Longitudinal speed of sound, Debye temperature and maximum zone-centre phonon frequency without LO shift across crystals of space group P-3m1

Below are longitudinal speed of sound, Debye temperature and maximum zone-centre phonon frequency without LO shift of 15 crystals of space group P-3m1. None of the values is measured. They were computed in the unnamed plane-wave code with HSE06.

\begin{tabular}{lrrr}
\hline
crystal & longitudinal speed of sound (km/s) & elastic Debye temperature (K) & max. phonon at Γ, no LO shift (cm⁻¹) \\
\hline
Y2Se3 & 3.857 & 179 & 206 \\
Y2S3 & 4.880 & 238 & 309 \\
Y3Mg2Sn & 4.605 & 298 & 246 \\
Y3Mg2Zn & 4.764 & 316 & 236 \\
Y3Mg2Al & 5.215 & 348 & 241 \\
Y2O3 & 6.250 & 421 & 504 \\
AlCo2Ge2 & 5.851 & 444 & 358 \\
AlGa2Co2 & 5.982 & 453 & 375 \\
TiAlWC & 6.560 & 558 & 702 \\
Al3Co2 & 7.306 & 574 & 384 \\
Ta2VC3 & 7.364 & 669 & 690 \\
Zr2VC3 & 8.932 & 794 & 674 \\
ZrTiC2 & 9.145 & 810 & 720 \\
Nb2VC3 & 9.231 & 833 & 660 \\
Ti2VC3 & 10.644 & 1015 & 734 \\
\hline
\end{tabular}

At the top of the maximum zone-centre phonon frequency without LO shift range is Ti2VC3, with 734 cm⁻¹. At the bottom is Y2Se3, with 206 cm⁻¹. The longitudinal speed of sound and the maximum zone-centre phonon frequency without LO shift tend to rise together. Crystals with a higher longitudinal speed of sound mostly have a higher maximum zone-centre phonon frequency without LO shift. The trend fails for Nb2VC3 and TiAlWC. By longitudinal speed of sound, Nb2VC3 is ahead: 9.231 km/s against 6.560 km/s. By maximum zone-centre phonon frequency without LO shift, the result is lower for Nb2VC3: 660 cm⁻¹ against 702 cm⁻¹. A mean maximum zone-centre phonon frequency without LO shift of 697 cm⁻¹ holds for the 6 crystals that contain carbon. The remaining ones average 318 cm⁻¹.